## Calculated Fermi velocities of crystals that contain niobium

This table collects 6 crystals that contain niobium together with their Fermi velocities. The values come from calculations with PW91, run in Quantum ESPRESSO. The crystal structures themselves come from an earlier relaxation with PBE, a separate method. One column is different from the rest: the mean atomic mass follows from the formula and is not a calculated result.

| crystal | structure | mean atomic mass (u) | mean Fermi velocity (×10⁵ m/s) |
|---|---|---|---|
| NbC | P6_3/mmc | 52 | 5.772 |
| Nb3W | Fm-3m | 116 | 5.722 |
| NbN | NiAs type | 53 | 4.501 |
| NbN | wurtzite | 53 | 3.229 |
| NbP | wurtzite | 62 | 2.554 |
| NbVN2 | P-6m2 | 43 | 2.411 |

Knowing the Fermi velocity of a crystal here does not tell you much about its mean atomic mass. A similar Fermi velocity does not mean a similar mean atomic mass: NbC and Nb3W have 5.772 ×10⁵ m/s and 5.722 ×10⁵ m/s, but 52 u and 116 u.